# Calculated density and Poisson's ratio of crystals that contain oxygen

Listed below are the density and Poisson's ratio of 10 crystals that contain oxygen. All values were obtained from calculations with MACE-MPA-0+D3(BJ) in MACE.

| crystal | density (g/cm³) | Poisson's ratio |
|---|---|---|
| LaTi2AgO6 (P4/mmm) | 6.15 | 0.31 |
| YGaCO (P6_3mc) | 5.78 | 0.29 |
| ScBiTeO2 (I4mm) | 7.66 | 0.32 |
| AlIn7O12 (P1) | 7.09 | 0.31 |
| ZnSnO3 (R3m) | 6.38 | 0.39 |
| Ba2TaAlO6 (Fm-3m) | 7.51 | 0.25 |
| KLaZr2O6 (Pmm2) | 5.24 | 0.29 |
| PbZrO3 (cubic perovskite) | 7.85 | 0.30 |
| MgZn3Hg2O6 (C2) | 7.19 | 0.39 |
| CsCdAs3O6 (R3) | 4.20 | 0.36 |

The highest density in the table is found for PbZrO3 (7.85 g/cm³), the lowest for CsCdAs3O6 (4.20 g/cm³). No consistent connection is found between the density and the Poisson's ratio of the crystals listed. Although the density of AlIn7O12 (7.09 g/cm³) is close to that of MgZn3Hg2O6 (7.19 g/cm³), their Poisson's ratio differs clearly: 0.31 against 0.39.

Whether each of these crystals can actually be made is not established by such calculations. Some are known only on paper.